**Crystals that contain indium: volume per atom, elastic constant C11 and shear modulus**

Each row gives one of 8 crystals that contain indium. The columns hold the volume per atom, elastic constant C11 and shear modulus, as calculated with SevenNet-l3i5 in SevenNet 0.13.0.

```
crystal	volume per atom (Å³)	C11 (GPa)	shear modulus (GPa)
Sc2AlInO6 (R3)	11.343	306	80.25
Mg3AlInO6 (R3m)	11.820	207	53.97
ScInO3 (R-3)	12.612	268	65.38
Ti3InN2 (P6_3/mmc)	12.803	305	82.44
InNi3 (I4/mmm)	13.000	203	48.12
InCoAu (P6_3/mmc)	16.552	153	11.64
AlInCu2Se4 (P-3m1)	24.776	59	13.04
In5BiSb4 (R3m)	37.408	55	11.44
```

A higher shear modulus usually goes with a higher elastic constant C11 here. This is a tendency, not a strict rule. Compare Ti3InN2 with Sc2AlInO6. The shear modulus of Ti3InN2 is higher, at 82.44 GPa versus 80.25 GPa. Its elastic constant C11, at 305 GPa versus 306 GPa, is lower all the same. The 3 crystals that contain oxygen have a mean shear modulus of 66.53 GPa. The others have a mean of 33.34 GPa. The highest shear modulus here is 82.44 GPa, for Ti3InN2. The lowest is 11.44 GPa, for In5BiSb4.

Whether each of these crystals can be made is not shown by the calculations. Some are known only in theory.